Band gap, ionisation energy and surface energy of films with (100) faces

The table lists band gap, ionisation energy and surface energy for 10 films with (100) faces, all computed with HSE06 in VASP 6.6.1.

```
crystal          crystal structure    film  band gap (eV)  ionisation energy (eV)  surface energy (J/m²)
TeO2(100)               P2_12_12_1  10.7 Å           3.93                   7.433                   0.57
Mg2CdSeS2(100)              Cmc2_1   6.2 Å           3.68                   6.706                   0.56
TaZn2N3(100)                Cmc2_1  14.6 Å           3.43                   6.185                   1.00
SrAlGaSe4(100)              P4/nbm  15.3 Å           3.02                   6.719                   0.21
ZnAlNO(100)                 Pca2_1  13.7 Å           3.02                   6.185                   1.64
Mg2SbN3(100)                Cmc2_1   5.1 Å           2.42                   5.329                   1.38
SrS3(100)                     Aea2   6.7 Å           2.29                   5.319                   0.26
Ag2SiSe3(100)               Cmc2_1  12.0 Å           2.15                   6.028                   0.08
CdAg2SiTe4(100)              I-42m  15.7 Å           1.49                   5.888                   0.43
CdSn4Se5(100)                 I4/m   9.3 Å           1.00                   4.607                   0.21
```

Where the band gap is larger, the ionisation energy is mostly higher as well. Mg2SbN3(100) breaks the pattern relative to Ag2SiSe3(100), with a larger band gap (2.42 eV vs 2.15 eV) but a lower ionisation energy (5.329 eV vs 6.028 eV). TeO2(100) tops the table in ionisation energy with 7.433 eV, while CdSn4Se5(100) sits at the bottom with 4.607 eV.